Results for point defects in crystals that contain oxygen: maximum shift of a host atom and maximum gap near the Fermi level

Listed are 7 point defects in crystals that contain oxygen with their maximum shift of a host atom and maximum gap near the Fermi level, as calculated by PBEsol in CP2K 2026.2.

| crystal | crystal structure | defect | max. shift of a host atom (Å) | max. gap near the Fermi level (eV) |
|---|---|---|---|---|
| Si3GeO8 | P1 | Ge-on-Si antisite (site 2 of 3), cell of 24 atoms | 0.52 | 4.3 |
| Bi2BrClO2 | – | Br-on-Cl antisite, sheet, cell of 24 atoms | 0.01 | 2.6 |
| SiGeO4 | C222_1 | Ge interstitial, cell of 25 atoms | 0.87 | 2.4 |
| PdN2O6 | – | N vacancy, sheet, cell of 35 atoms | 1.21 | 0.9 |
| ZrTi3O8 | Cm | O interstitial, cell of 37 atoms | 0.71 | 2.3 |
| GeO2 | P4_12_12 | F interstitial, cell of 25 atoms | 0.65 | 2.0 |
| ZrHf3O8 | I-42m | Hf vacancy (site 1 of 2), cell of 23 atoms | 0.37 | 3.6 |

The maximum shift of a host atom and the maximum gap near the Fermi level tend to move in opposite directions, a larger maximum shift of a host atom usually being accompanied by a smaller maximum gap near the Fermi level. An exception is seen for the Ge-on-Si antisite in Si3GeO8 and the Br-on-Cl antisite in Bi2BrClO2: the Ge-on-Si antisite in Si3GeO8 has the larger maximum shift of a host atom of the two (0.52 Å against 0.01 Å), yet its maximum gap near the Fermi level is larger (4.3 eV against 2.6 eV). Values of the maximum gap near the Fermi level range from 0.9 eV for the N vacancy in PdN2O6 to 4.3 eV for the Ge-on-Si antisite in Si3GeO8.